# Computed band gap and maximum zone-centre phonon frequency without LO shift of selected crystals of space group R3m that contain selenium

Listed here are 14 crystals of space group R3m that contain selenium together with their band gap and maximum zone-centre phonon frequency without LO shift. The values come from PBEsol calculations run in Quantum ESPRESSO. The mean atomic mass is not a result of the calculations. It follows directly from the formula.

| crystal | band gap (eV) | mean atomic mass (u) | max. phonon at Γ, no LO shift (cm⁻¹) |
|---|---|---|---|
| NaSeCN | 3.1 | 32.0 | 2045 |
| Ca2TeSe | 2.5 | 71.7 | 222 |
| Mg2TeSe | 1.7 | 63.8 | 297 |
| Zn2SeS | 1.4 | 60.4 | 304 |
| Mg2Pb2TeSe3 | 1.0 | 103.4 | 285 |
| MgCd3Se3S | 0.8 | 78.8 | 301 |
| LiCoSeO | 0.6 | 40.2 | 396 |
| Cd2SeS | 0.6 | 84.0 | 263 |
| Pb2TeSe | 0.4 | 155.2 | 151 |
| Zn2CdHgSe4 | 0.0 | 95.0 | 223 |
| ZnHgTeSe | 0.0 | 118.1 | 176 |
| HgPbTeSe | 0.0 | 153.6 | 144 |
| HgCdSe2 | 0.0 | 117.7 | 181 |
| Hg2SeS | 0.0 | 128.1 | 244 |

Crystals with a higher maximum zone-centre phonon frequency without LO shift tend to have a lower mean atomic mass. Compare Mg2Pb2TeSe3 with Ca2TeSe: the maximum zone-centre phonon frequency without LO shift is 285 cm⁻¹ for Mg2Pb2TeSe3 and 222 cm⁻¹ for Ca2TeSe, so Mg2Pb2TeSe3 has the higher maximum zone-centre phonon frequency without LO shift. Its mean atomic mass, however, is higher, 103.4 u against 71.7 u. The same kind of exception appears for Hg2SeS and HgCdSe2. Of the two, Hg2SeS has the higher maximum zone-centre phonon frequency without LO shift, 244 cm⁻¹ against 181 cm⁻¹, but its mean atomic mass is higher: 128.1 u against 117.7 u for HgCdSe2. The maximum zone-centre phonon frequency without LO shift drops steadily as one element is replaced by the next heavier member of its group (Zn2SeS 304 cm⁻¹, Cd2SeS 263 cm⁻¹, Hg2SeS 244 cm⁻¹). The calculations do not settle whether these crystals can all be made, and some are purely hypothetical.